Crystals that contain aluminium: mean nearest-neighbour distance and density

Take 12 crystals that contain aluminium. Their mean nearest-neighbour distance and density, as listed below, were obtained from rev-vdW-DF2 calculations in CP2K. Keep in mind that the mean atomic mass is not computed. It is fixed by the formula.

| crystal | mean nearest-neighbour distance (Å) | density (g/cm³) | mean atomic mass (u) |
|---|---|---|---|
| Al4As3P (P-43m) | 2.43 | 3.3 | 45.5 |
| AlBN2 (P-4m2) | 1.70 | 3.3 | 16.5 |
| AlAs (zinc blende) | 2.48 | 3.6 | 51.0 |
| TiAlN2 (R3m) | 1.93 | 3.8 | 25.7 |
| YAl2N3 (Immm) | 2.08 | 4.7 | 30.8 |
| AlGa2As2N (I-4m2) | 2.27 | 4.8 | 55.0 |
| AlCuO2 (P6_3/mmc) | 1.90 | 5.0 | 30.6 |
| AlGaBiP (Pmm2) | 2.52 | 5.3 | 84.2 |
| AlCuRu (half-Heusler) | 2.46 | 7.0 | 63.9 |
| AlCd2Ag (F-43m) | 2.96 | 7.5 | 89.9 |
| Zr2AlWN4 (Cm) | 2.09 | 8.4 | 56.2 |
| AlW2 (Fmmm) | 2.69 | 14.0 | 131.6 |

Put the mean atomic mass next to the density. Where the mean atomic mass is higher, the density is mostly higher as well. AlAs and AlCuO2 break the pattern. The mean atomic mass of AlAs is higher: 51.0 u against 30.6 u. But its density is lower: 3.6 g/cm³ against 5.0 g/cm³. Compare AlAs with AlCuO2. The atoms of AlAs weigh more on average. But they have more room each: 23.5 Å³ versus 10.2 Å³. Since density is mass per atom over volume per atom, that volume wins out. So AlAs ends up less dense. Al4As3P and TiAlN2 are another case. Compare the mean atomic mass first: 45.5 u for Al4As3P and 25.7 u for TiAlN2. So Al4As3P has the higher mean atomic mass. Now the density: 3.3 g/cm³ for Al4As3P and 3.8 g/cm³ for TiAlN2. So the density of Al4As3P is lower, which goes against the tendency. Al4As3P is the less dense of the two. This is despite its heavier atoms. The whole reason is volume: 22.8 Å³ per atom for Al4As3P, 11.4 Å³ for TiAlN2. Density is mean atomic mass over volume per atom. Now split the table. 3 crystals contain arsenic. Their mean density is 3.9 g/cm³. The others average 6.6 g/cm³.